# Computed band gap and effective electron mass for crystals of space group Fm-3m

Using GLLB-SC as implemented in GPAW, we computed the band gap and effective electron mass of 20 crystals of space group Fm-3m. The table below summarizes these values. The crystal structures used here had been relaxed beforehand with a different method, PBEsol. The column for mean atomic mass is derived from each formula and does not depend on the calculations.

```
crystal      mean atomic mass (u)  band gap (eV)  electron mass (mₑ)
NaNF6                       18.87          4.077               2.230
Ba2ZnWO6                    61.99          5.054               2.088
Ba2ZnMoO6                   53.20          4.007               1.959
Cs2LiIrC6N6                 38.82          8.112               1.548
NaSbF6                      32.34          9.309               1.351
Sr2CaMoO6                   40.73          4.117               1.241
Ba2CaWO6                    59.46          5.147               1.178
Cs2NaYBr6                   85.71          7.326               1.151
NaPF6                       20.99         13.015               0.862
BaSrTi2O6                   41.67          3.842               0.751
Cs2AlAgF6                   51.47          7.091               0.730
Cs2SnCl6                    66.36          5.003               0.671
Tl2SiF6                     61.20          8.090               0.593
Cs2NaInCl6                  61.63          5.942               0.561
Cs2LiBiBr6                  96.12          4.830               0.554
Cs2SiF6                     45.32         13.464               0.542
K2SeBr6                     70.73          2.871               0.369
Cs2AgBiBr6                 106.21          2.310               0.292
Sr6BiSbN2                   88.45          1.539               0.254
K3Bi                        81.57          1.941               0.161
```

The effective electron mass ranges from 0.161 mₑ for K3Bi up to 2.230 mₑ for NaNF6. The effective electron mass and the mean atomic mass largely run against each other, so a larger effective electron mass mostly comes with a lower mean atomic mass. An exception is Cs2NaYBr6: its effective electron mass is larger than that of Cs2SiF6 (1.151 mₑ against 0.542 mₑ), yet its mean atomic mass is higher (85.71 u against 45.32 u).